### Density of states near the Fermi level, density and mean nearest-neighbour distance of crystals of space group I4/mcm

Each row of the table is one of 11 crystals of space group I4/mcm, and the columns give the density of states near the Fermi level, density and mean nearest-neighbour distance. These numbers were not measured but calculated, with PBE in GPAW. As a rule, PBE gives slightly larger volumes than measurement does, which makes the densities slightly too low.

```
crystal,DOS within 0.2 eV of the Fermi level (states/eV per atom),density (g/cm³),mean nearest-neighbour distance (Å)
AuPb2,0.399,12.6,3.07
RhPb2,0.571,12.5,2.94
ZnIn2,0.393,7.1,2.93
Hf2Ga,0.951,11.8,2.80
ZnCd2,0.299,7.9,2.80
Hf2Ge,0.396,12.2,2.78
Zr2Ni,1.088,7.3,2.71
ZnGa2,0.338,6.3,2.68
Ga2Au,0.343,10.0,2.66
ZnAl2,0.360,4.0,2.63
SrRuO3,0.431,6.3,2.11
```

In this table, a larger mean nearest-neighbour distance mostly comes with a higher density. We should read this as a tendency, since not every pair of crystals follows it. ZnIn2 does not follow this pattern. Its mean nearest-neighbour distance of 2.93 Å is larger than the 2.78 Å of Hf2Ge, yet its density, 7.1 g/cm³, is lower than that of Hf2Ge (12.2 g/cm³). It is instructive to compare ZnCd2 with Hf2Ge. Their mean nearest-neighbour distance is almost the same (2.80 Å and 2.78 Å), yet the density is 7.9 g/cm³ for ZnCd2 and 12.2 g/cm³ for Hf2Ge.